A comparison of lattice parameter a and formation energy for crystals of space group Cmme that contain molybdenum

In the following table I have gathered the lattice parameter a and formation energy of 9 crystals of space group Cmme that contain molybdenum, which were obtained from PBEsol calculations carried out in VASP.

<table>
<tr><th>crystal</th><th>a (Å)</th><th>formation energy (eV/atom)</th></tr>
<tr><td>TiMo</td><td>3.12</td><td>-0.0258</td></tr>
<tr><td>AgMo</td><td>3.16</td><td>0.2468</td></tr>
<tr><td>TaWMo4</td><td>3.16</td><td>-0.0501</td></tr>
<tr><td>WMoSi4</td><td>4.52</td><td>-0.5259</td></tr>
<tr><td>NbMo</td><td>3.18</td><td>-0.0630</td></tr>
<tr><td>NbMoSi4</td><td>4.57</td><td>-0.5719</td></tr>
<tr><td>HfMoSi4</td><td>4.59</td><td>-0.4887</td></tr>
<tr><td>WMo</td><td>3.14</td><td>0.0028</td></tr>
<tr><td>ZrMoSi4</td><td>4.61</td><td>-0.4992</td></tr>
</table>

In most cases, the crystals with a higher formation energy are the ones whose lattice parameter a is smaller, so the two properties tend to change in opposite directions. One exception can be seen when comparing AgMo with TiMo. Although AgMo has the higher formation energy (0.2468 eV/atom against -0.0258 eV/atom), its lattice parameter a of 3.16 Å is larger than that of TiMo, which is 3.12 Å. The crystals HfMoSi4 and WMoSi4 break the pattern as well, since HfMoSi4 combines the higher formation energy of the two (-0.4887 eV/atom vs. -0.5259 eV/atom) with a larger lattice parameter a (4.59 Å vs. 4.52 Å). The lattice parameter a ranges from 3.12 Å for TiMo, which has the smallest lattice parameter a, up to 4.61 Å for ZrMoSi4, which has the largest lattice parameter a. If the table is split into the 4 crystals that contain silicon and the others, the mean lattice parameter a is 4.57 Å for the first group and 3.15 Å for the second.